Reading a table of surface energy and maximum atomic spin moment for films that contain copper

Here we look at 10 films that contain copper. For each one, the surface energy and maximum atomic spin moment were computed with PBEsol, using VASP, and the results are collected in the table.

```
crystal           crystal structure    film  surface energy (J/m²)  max. spin moment of an atom (μB)
Na2CuF4(010)                 P2_1/c  13.8 Å                  0.466                               0.7
La2CoCuO6(11-20)                R-3   8.2 Å                  1.029                               2.0
CoCu4(100)                     C2/m   7.3 Å                  2.059                               1.5
CoCu3(001)                     Cmcm   3.5 Å                  2.061                               1.7
CoCu2(110)                   I4/mmm   8.7 Å                  2.094                               1.8
Ni2Cu2Ru(001)                  C2/m   4.1 Å                  2.148                               0.7
CoCu(11-20)                 WC type   9.9 Å                  2.295                               1.8
NiCu(11-20)                    R-3m   7.4 Å                  2.403                               0.5
CoNiCu(11-20)                  P3m1   6.2 Å                  2.460                               1.8
Co2Cu3(001)                    Immm  12.6 Å                  3.263                               1.7
```

Start by finding the ends of the range. Co2Cu3(001) has the highest surface energy in the table, 3.263 J/m², and Na2CuF4(010) has the lowest surface energy, 0.466 J/m². Knowing the maximum atomic spin moment of a crystal in this table tells you little about its surface energy.